Using PBEsol calculations run in GPAW, the electron affinity, mean nearest-neighbour distance and minimum direct gap were determined for 12 films with (0001) faces. The results are shown below.

| crystal | crystal structure | film | electron affinity (eV) | mean nearest-neighbour distance (Å) | minimum direct gap (eV) |
|---|---|---|---|---|---|
| Y2O3(0001) | R-3c | 7.5 Å | 1.34 | 2.141 | 3.14 |
| YOF(0001) | R-3m | 12.5 Å | 1.79 | 2.283 | 4.73 |
| MgGeO3(0001) | R-3 | 18.3 Å | 2.02 | 1.907 | 3.94 |
| LuF3(0001) | P-3c1 | 6.8 Å | 2.08 | 2.239 | 6.83 |
| Na3P(0001) | P6_3/mmc | 13.2 Å | 2.17 | 2.878 | 0.49 |
| Li3Bi(0001) | P6_3/mmc | 16.9 Å | 2.42 | 2.732 | 0.94 |
| CaMg2Bi2(0001) | P-3m1 | 15.2 Å | 3.14 | 2.944 | 0.66 |
| TiZnO3(0001) | R-3 | 9.2 Å | 3.36 | 1.890 | 3.22 |
| ScInO3(0001) | R-3 | 9.6 Å | 3.52 | 2.057 | 2.98 |
| In2O3(0001) | R-3c | 4.9 Å | 4.44 | 2.028 | 1.22 |
| Ga2Se3(0001) | P6_122 | 12.8 Å | 4.76 | 2.399 | 1.05 |
| In2S3(0001) | R-3c | 11.7 Å | 5.94 | 2.556 | 0.86 |

Among all entries, the largest mean nearest-neighbour distance is found for CaMg2Bi2(0001) and the smallest mean nearest-neighbour distance for TiZnO3(0001), with values of 2.944 Å and 1.890 Å respectively. On the whole, the minimum direct gap runs against the mean nearest-neighbour distance, with crystals of larger mean nearest-neighbour distance mostly showing a smaller minimum direct gap. Comparing YOF(0001) with In2O3(0001) shows a departure from the tendency: YOF(0001) has the larger mean nearest-neighbour distance (2.283 Å versus 2.028 Å) but the larger minimum direct gap (4.73 eV versus 1.22 eV).